We calculated the density of states near the Fermi level and work function of 9 films that contain silicon using vdW-DF-C09 as implemented in SIESTA. The table below collects the values. Before these calculations, the crystal structures had been relaxed with PBE.

```
crystal        crystal structure    film  DOS within 0.2 eV of the Fermi level (states/eV per atom)  work function (eV)
LaCoSi(100)               P4/nmm   8.1 Å                                                       0.60               2.756
Ti2Si3Ge(100)                 C2   6.4 Å                                                       0.64               4.167
Ta2NbSi6(001)               C222  19.8 Å                                                       0.57               4.200
HfVSi4(010)                 Amm2   5.4 Å                                                       0.71               4.426
TiSi(001)                   Pnma   7.5 Å                                                       1.05               3.891
NiIrSi2(100)              Pmn2_1   3.5 Å                                                       0.71               4.565
NiSi(001)                   Pnma  14.0 Å                                                       0.40               4.403
TiSiGe(010)                 Imm2   7.0 Å                                                       0.58               4.179
ZrHfSi4(100)                Pmma   5.5 Å                                                       0.48               4.215
```

There was no obvious pattern connecting the work function to the density of states near the Fermi level in this set. The highest density of states near the Fermi level belonged to TiSi(001) (1.05 states/eV per atom), the lowest to NiSi(001) (0.40 states/eV per atom).